We ran PBEsol in VASP 6.6.1 on 11 crystals that contain boron. What came out is the electronic permittivity, static permittivity, minimum direct gap and mean nearest-neighbour distance you see in the table.

| crystal | structure | electronic relative permittivity | static relative permittivity | minimum direct gap (eV) | mean nearest-neighbour distance (Å) |
|---|---|---|---|---|---|
| B5As2P3 | R3m | 9.6 | 9.7 | 2.57 | 1.9727 |
| B2AsP | Cm | 9.6 | 9.7 | 1.28 | 1.9825 |
| B6Sb | R-3m | 8.6 | 9.4 | 2.38 | 1.8108 |
| GaBN2 | P-4m2 | 5.5 | 10.6 | 3.49 | 1.7030 |
| TaBO4 | I4_1/amd | 5.2 | 14.3 | 3.59 | 1.5668 |
| MgTiB2O6 | R-3 | 4.3 | 15.4 | 2.96 | 1.5146 |
| LiSnBO4 | I-4 | 3.4 | 7.6 | 3.09 | 1.6186 |
| BAsO4 | I-4 | 3.1 | 5.8 | 4.84 | 1.5128 |
| LiSiBO4 | I-4 | 2.8 | 6.1 | 6.96 | 1.5747 |
| NaBH4 | P4_2/nmc | 2.7 | 6.6 | 6.05 | 1.4274 |
| LiBO2 | P2_1/c | 2.7 | 5.4 | 5.52 | 1.4992 |

- The electronic permittivity and the minimum direct gap mostly pull in opposite directions. The crystals with the higher electronic permittivity tend to have the smaller minimum direct gap.
- The trend isn't perfect. Compare GaBN2 with MgTiB2O6. Electronic permittivity: 5.5 and 4.3. Minimum direct gap: 3.49 eV and 2.96 eV. So GaBN2 has the higher electronic permittivity, but its minimum direct gap is larger.
- For the minimum direct gap, the two ends are LiSiBO4 at 6.96 eV and B2AsP at 1.28 eV.